Crystals with the wurtzite structure: lattice parameter c and minimum direct gap

We calculated the lattice parameter c and minimum direct gap of 12 crystals with the wurtzite structure with WC in Quantum ESPRESSO, and the results are listed below. The mean atomic mass is included for reference and follows from the formula alone.

```
crystal  mean atomic mass (u)   c (Å)  minimum direct gap (eV)
LiF                      13.0  4.8194                      7.6
AlN                      20.5  4.9944                      4.0
BeTe                     68.3  6.5373                      2.8
MgSe                     51.6  6.7861                      2.5
MgTe                     76.0  7.4197                      2.4
BAs                      42.9  5.5708                      2.1
GaN                      41.9  5.1956                      1.8
ZnTe                     96.5  7.0506                      1.3
AlSb                     74.4  7.1437                      0.9
CdTe                    120.0  7.5330                      0.7
InP                      72.9  6.8245                      0.6
SiGe                     50.4  6.4452                      0.4
```

Of all the crystals in the table, CdTe has the largest lattice parameter c at 7.5330 Å, while LiF has the smallest lattice parameter c at 4.8194 Å. On the whole, crystals with a higher mean atomic mass also have a larger lattice parameter c, though not every pair follows this. BeTe goes against this: its mean atomic mass is higher than that of MgSe (68.3 u against 51.6 u), yet its lattice parameter c is smaller (6.5373 Å against 6.7861 Å). On average, the lattice parameter c is 7.1352 Å for the 4 crystals that contain tellurium and 5.9725 Å for the rest.